Below you'll find 6 crystals of space group R3 with their maximum zone-centre phonon frequency without LO shift, effective electron mass and mean nearest-neighbour distance. These are calculated values. The method was PBEsol, run in VASP 6.6.1.

```
crystal,"max. phonon at Γ, no LO shift (cm⁻¹)",electron mass (mₑ),mean nearest-neighbour distance (Å)
ZrTiMn2O6,626,2.192,2.00
NaTi2BiO6,798,1.548,1.97
CsCdP3O6,1066,0.887,1.77
ScAl2InO6,686,0.408,1.92
ScIn3O6,608,0.264,2.10
Al2Ga3InP6,447,0.142,2.37
```

- The mean nearest-neighbour distance of Al2Ga3InP6 is the largest here, 2.37 Å. The mean nearest-neighbour distance of CsCdP3O6 is the smallest, 1.77 Å.
- Crystals with a larger mean nearest-neighbour distance mostly have a lower maximum zone-centre phonon frequency without LO shift. It is a tendency, not a strict rule.
- Compare NaTi2BiO6 with ScAl2InO6. NaTi2BiO6 has the larger mean nearest-neighbour distance of the two, 1.97 Å against 1.92 Å. Its maximum zone-centre phonon frequency without LO shift is still higher, 798 cm⁻¹ against 686 cm⁻¹.